Crystals that contain nitrogen compared by minimum direct gaps

Using FLEUR MaX-R8.1, the minimum direct gaps of 6 crystals that contain nitrogen were calculated with LDA. The results are set out in the table below. The calculations use structures that had previously been relaxed with r2SCAN+D3(BJ). The column for mean atomic mass is included for comparison. It is fixed by the formula rather than obtained from the calculations.

```
crystal,structure,mean atomic mass (u),minimum direct gap (eV)
B2PN,P-6m2,17,0.378
AlBPN,P-6m2,21,0.722
GaBPN,P-6m2,31,0.766
GaBAsN,P-6m2,42,0.157
InBPN,P-6m2,43,0.841
ZrNCl,R-3m,47,2.065
```

- There is a tendency for minimum direct gap and mean atomic mass to go together: a larger minimum direct gap generally comes with a higher mean atomic mass.
- The tendency has exceptions. One is AlBPN, which has a larger minimum direct gap than GaBAsN (0.722 eV against 0.157 eV) but a mean atomic mass of 21 u, lower than the 42 u of GaBAsN.
- Along AlBPN 0.722 eV, GaBPN 0.766 eV, InBPN 0.841 eV, where one element moves down its group while the rest stay the same, the minimum direct gap increases step by step.
- The minimum direct gap ranges from 0.157 eV for GaBAsN to 2.065 eV for ZrNCl.